# Results for films that contain gallium: ionisation energy, electron affinity and band gap

The following values are calculated, not measured: ionisation energy, electron affinity and band gap for 14 films that contain gallium, obtained with PBE+D3(BJ) in CP2K. These values refer to structures relaxed beforehand with PBE.

| crystal | crystal structure | film | ionisation energy (eV) | electron affinity (eV) | band gap (eV) |
|---|---|---|---|---|---|
| CsGaS2(001) | C2/c | 11.1 Å | 5.204 | 2.6 | 2.6 |
| AlGa2InP4(010) | Cm | 4.0 Å | 5.715 | 3.7 | 2.0 |
| AgGaS2(110) | I-42d | 6.1 Å | 6.047 | 4.1 | 1.9 |
| Al2GaAsN2(100) | P2_1 | 15.5 Å | 5.379 | 3.7 | 1.6 |
| Al4GaP5(11-20) | R3m | 7.8 Å | 5.767 | 4.4 | 1.4 |
| GaIn4P5(11-20) | R3m | 8.3 Å | 5.395 | 4.1 | 1.3 |
| Al3Ga2Sb5(010) | Cm | 4.4 Å | 5.105 | 3.8 | 1.3 |
| GaAlSb2(11-20) | R3m | 4.4 Å | 4.970 | 3.8 | 1.2 |
| Ga2In3As5(010) | Cm | 8.5 Å | 4.811 | 3.9 | 0.9 |
| Al2Ga2C3(11-20) | R-3m | 8.4 Å | 4.780 | 3.9 | 0.9 |
| GaIn2SbAs2(11-20) | P3m1 | 8.8 Å | 4.764 | 4.0 | 0.8 |
| GaInN2(100) | Pmn2_1 | 8.5 Å | 5.476 | 4.7 | 0.7 |
| GaAs(110) | zinc blende | 22.4 Å | 4.734 | 4.2 | 0.5 |
| Ga2InSb3(010) | Imm2 | 20.2 Å | 4.439 | 4.2 | 0.2 |

The band gap ranges from 0.2 eV for Ga2InSb3(010) to 2.6 eV for CsGaS2(001). Crystals with a larger band gap tend to have a higher ionisation energy as well, although the trend is not strict. An exception is CsGaS2(001): its band gap (2.6 eV) is larger than that of Al4GaP5(11-20) (1.4 eV), yet its ionisation energy (5.204 eV) is lower than that of Al4GaP5(11-20) (5.767 eV). A comparison of Al3Ga2Sb5(010) with GaInN2(100) also runs against the trend. With 1.3 eV against 0.7 eV, Al3Ga2Sb5(010) has the larger band gap, but its ionisation energy of 5.105 eV is lower than that of GaInN2(100), which is 5.476 eV.